### Table of mean nearest-neighbour distance, ionisation energy and minimum direct gap for sheets that contain tellurium

Calculated quantities: mean nearest-neighbour distance, ionisation energy and minimum direct gap. Set: 7 sheets that contain tellurium. Method: vdW-DF-cx. Program: SIESTA.

| crystal | form | mean nearest-neighbour distance (Å) | ionisation energy (eV) | minimum direct gap (eV) |
|---|---|---|---|---|
| Bi2TeSe2 | turned 180°, Se over Se | 2.9654 | 5.8 | 1.1 |
| InTe | single layer | 2.8288 | 5.4 | 1.7 |
| GaTe | single layer | 2.5772 | 5.2 | 1.9 |
| MoTe2 | 2 layers | 2.7435 | 4.9 | 1.1 |
| GeBi2Te4 | 2 layers | 3.0481 | 4.9 | 0.7 |
| GeSnSb4Te8 | single layer | 3.0268 | 4.8 | 0.8 |
| MoTeSe | 2 layers | 2.6236 | 4.2 | 1.3 |

Minimum direct gap and mean nearest-neighbour distance tend to move in opposite directions in this table. Compare InTe (minimum direct gap 1.7 eV, mean nearest-neighbour distance 2.8288 Å) with MoTe2 (minimum direct gap 1.1 eV, mean nearest-neighbour distance 2.7435 Å). Here the crystal with the larger minimum direct gap has the larger mean nearest-neighbour distance. Minimum direct gap ranges from 0.7 eV for GeBi2Te4 to 1.9 eV for GaTe.